For this exercise I calculated the minimum optical phonon frequency and mean nearest-neighbour distance of 7 crystals that contain manganese with MACE-MPA-0, running MACE, and collected the results in the table below.

```
crystal,structure,min. optical phonon at Γ (cm⁻¹),mean nearest-neighbour distance (Å)
MnFeC2O6,R-3,136.12,1.48
Mn3GaFe3Si,R3m,124.41,2.43
Li4Mn4As3P,Amm2,100.91,2.47
MnFe2Pt9,P4/mmm,62.40,2.76
MnFe4Co2,Fmm2,52.04,2.45
BaMnS3,P6_3/mmc,45.09,2.55
Mn2AsCl,P-6m2,-47.04,2.61
```

As a rule, where the minimum optical phonon frequency is higher, the mean nearest-neighbour distance is smaller. There are exceptions, such as MnFe2Pt9 and BaMnS3: MnFe2Pt9 has the higher minimum optical phonon frequency (62.40 cm⁻¹ against 45.09 cm⁻¹), yet its mean nearest-neighbour distance is larger (2.76 Å against 2.55 Å). If a frequency in this table is negative, read it as imaginary. I treat an imaginary frequency as a sign that the structure is not stable in the form given here.